Using SevenNet and SevenNet-0, we calculated the distance to the site's neighbours and change in volume per atom for 15 point defects in crystals that contain germanium, and the table shows the results.

```
crystal     crystal structure                                             defect  mean distance to neighbours (Å)  change in volume (%)
GeSn4Te5                   I4                         In-doped, cell of 40 atoms                             3.19                 0.393
Si3GeSnC3                P3m1                         Sb-doped, cell of 32 atoms                             2.79                 0.973
MoSiGe                   I4mm                         Sn-doped, cell of 27 atoms                             2.75                 1.501
CoGe                    P2_13                         Fe-doped, cell of 32 atoms                             2.67                -0.120
SiGeSn2                  Pmm2  12.5% As, +0.5% biaxial strain in the (001) plane                             2.65                -1.461
Si2Ge3Sn                 P3m1                         Sb-doped, cell of 24 atoms                             2.62                 2.088
CoNiSi2Ge2                R3m                         Al-doped, cell of 24 atoms                             2.59                 4.173
Si4GeSn                  P3m1                                            12.5% P                             2.52                -0.159
Ge                    diamond                         Si-doped, cell of 32 atoms                             2.44                -0.682
Si3Ge5                   P3m1                          P-doped, cell of 32 atoms                             2.44                -0.055
Ge5C3                    Pmm2                                            8.33% P                             2.33                 3.225
SiGe                     C2/m   12.5% N, −1% biaxial strain in the (11-20) plane                             2.05                -5.068
ZrHfGe2O8               I-4m2                         Sb-doped, cell of 36 atoms                             1.90                 1.947
TiSi2Ge3N8                 Pm                          C-doped, cell of 42 atoms                             1.88                 0.786
BaGeB2O6                  R-3                          S-doped, cell of 40 atoms                             1.81                 3.069
```

There is no clear trend linking change in volume per atom and distance to the site's neighbours among these crystals. No crystal in the table exceeds the change in volume per atom of Al-doped CoNiSi2Ge2, at 4.173 %, and none falls below that of SiGe with 12.5% N, at -5.068 %.